### Density of states near the Fermi level and maximum atomic spin moment of point defects in crystals that contain iron

For 12 point defects in crystals that contain iron, the density of states near the Fermi level and maximum atomic spin moment below were calculated with PBEsol in VASP. Crystal structures come from a prior relaxation with PBE.

| crystal | crystal structure | defect | DOS within 0.4 eV of the Fermi level (states/eV per atom) | max. spin moment of an atom (μB) |
|---|---|---|---|---|
| Fe2Co3Ni3 | Pmmm | 16.7% Mn | 1.014 | 3.0 |
| Fe6Co5Ni | Pmmm | 20% Zn | 0.967 | 2.8 |
| Fe3Co5Pt2 | P4/mmm | 16.7% Ga | 0.917 | 2.8 |
| Fe5Co2 | Fmmm | 12.5% Zn | 0.960 | 2.6 |
| Fe2Ni3 | R-3m | 16.7% Mn | 1.345 | 2.6 |
| Zr2FeCo3 | R-3m | 25% Na | 1.105 | 2.2 |
| HfFe2 | cubic Laves | Hf vacancy, cell of 23 atoms | 0.927 | 1.9 |
| TiFe6Ge6 | P6/mmm | 5.56% Si | 0.967 | 1.6 |
| Mn6FeCu | Pm-3 | 16.7% Hf | 1.398 | 1.2 |
| VFeCoSi | F-43m | Co-on-Fe antisite, cell of 32 atoms | 0.697 | 1.1 |
| FeSb3 | Im-3 | Bi-doped, cell of 32 atoms | 0.751 | 1.0 |
| AlFe | CsCl type | Si-doped, cell of 32 atoms | 1.043 | 1.0 |

The density of states near the Fermi level is highest for Mn6FeCu with 16.7% Hf (1.398 states/eV per atom) and lowest for the Co-on-Fe antisite in VFeCoSi (0.697 states/eV per atom). No clear trend links density of states near the Fermi level and maximum atomic spin moment across these crystals.